### A survey of crystals that contain gallium: computed formation energy, volume per atom and density

Gathered in the table are 17 crystals that contain gallium, together with their formation energy, volume per atom and density as calculated with UPET using PET-OMAD-S. Unlike the other entries, the mean atomic mass is taken from the formula rather than from the calculations.

\begin{tabular}{lrrrrr}
\hline
crystal & structure & formation energy (eV/atom) & volume per atom (Å³) & mean atomic mass (u) & density (g/cm³) \\
\hline
LiGaTe2 & R-3m & -0.469 & 23.78 & 83 & 5.793 \\
GaIn4As4P & I-4m2 & -0.210 & 26.52 & 86 & 5.382 \\
AlGa2AsP4 & P-4m2 & -0.161 & 21.17 & 46 & 3.581 \\
Li2GaPb & P4/mmm & -0.244 & 18.50 & 73 & 6.526 \\
Ga4Sb3N & Amm2 & 0.056 & 23.51 & 82 & 5.812 \\
AlGaIn5BP8 & Pm & -0.169 & 22.07 & 58 & 4.370 \\
AlGa2InP4 & Pm & -0.373 & 21.48 & 51 & 3.915 \\
YAl2Ga3N6 & P-4m2 & -0.971 & 12.01 & 36 & 5.025 \\
Ga4Tl4TeSe2S5 & Pm & -0.543 & 24.56 & 96 & 6.516 \\
GaInSe2 & P4/mmm & -0.391 & 22.47 & 86 & 6.328 \\
Ga2AsP & Cm & -0.346 & 21.35 & 61 & 4.770 \\
Al2GaN3 & I-4m2 & -1.183 & 10.78 & 28 & 4.253 \\
Al2Ga2In4Sb5As3 & Pm & -0.126 & 29.23 & 93 & 5.276 \\
NaGa4 & I4/mmm & -0.140 & 19.56 & 60 & 5.127 \\
GaAg2Si2B & P-6m2 & 0.577 & 16.10 & 59 & 6.059 \\
GaIn4Sb4As & R3m & -0.090 & 32.10 & 109 & 5.643 \\
AlGaIn2As4 & Pm & -0.272 & 25.39 & 78 & 5.119 \\
\hline
\end{tabular}

The data suggest that the mean atomic mass is generally higher in crystals whose volume per atom is larger. A counterexample is provided by AlGaIn5BP8, whose volume per atom is larger than that of Li2GaPb (22.07 Å³ against 18.50 Å³) while its mean atomic mass is lower (58 u against 73 u). A further exception is found in AlGaIn2As4 and GaInSe2: AlGaIn2As4 has the larger volume per atom (25.39 Å³ against 22.47 Å³), yet its mean atomic mass of 78 u is lower than the 86 u of GaInSe2. At one end of the range of volumes per atom stands GaIn4Sb4As with 32.10 Å³, at the other Al2GaN3 with 10.78 Å³. Those 3 crystals in the table that contain antimony show a mean volume per atom of 28.28 Å³, the rest one of 20.41 Å³.